### Crystals that contain iodine: minimum direct gaps

Using PBE0@PBE in GPAW, we calculated the minimum direct gaps of 12 crystals that contain iodine, and the results are listed below. Before these calculations, the crystal structures were relaxed with PBEsol. For mean atomic mass, the formula is all that is needed, so this column is not a calculated property.

```
crystal,structure,mean atomic mass (u),minimum direct gap (eV)
LiI,wurtzite,66.92,6.1
TlBiI4,Cmmm,153.49,2.1
Rb2LuAgI6,Fm-3m,121.52,4.0
K2TeI3Cl3,R3m,76.98,3.5
CsPbI3,cubic perovskite,144.16,2.5
Cs3I2Br,Cmmm,122.07,5.7
RbKIBr,P4/mmm,82.84,5.9
RbLuAsI,R3m,115.56,3.5
TlSbI4,Cmmm,138.96,1.8
Cs2TeI6,Fm-3m,128.31,2.8
InI,Cmcm,120.86,2.0
SrI2,fluorite,113.81,4.7
```

On the whole, mean atomic mass and minimum direct gap pull in opposite directions here: where the mean atomic mass is higher, the minimum direct gap is usually smaller. Exceptions exist. For Cs3I2Br, the mean atomic mass is 122.07 u and the minimum direct gap 5.7 eV, for K2TeI3Cl3 they are 76.98 u and 3.5 eV, so the mean atomic mass of Cs3I2Br is higher while its minimum direct gap is larger. Rb2LuAgI6 and InI have nearly the same mean atomic mass (121.52 u and 120.86 u), but their minimum direct gap differs clearly: 4.0 eV against 2.0 eV. The largest minimum direct gap in the table belongs to LiI (6.1 eV). The smallest minimum direct gap belongs to TlSbI4 (1.8 eV).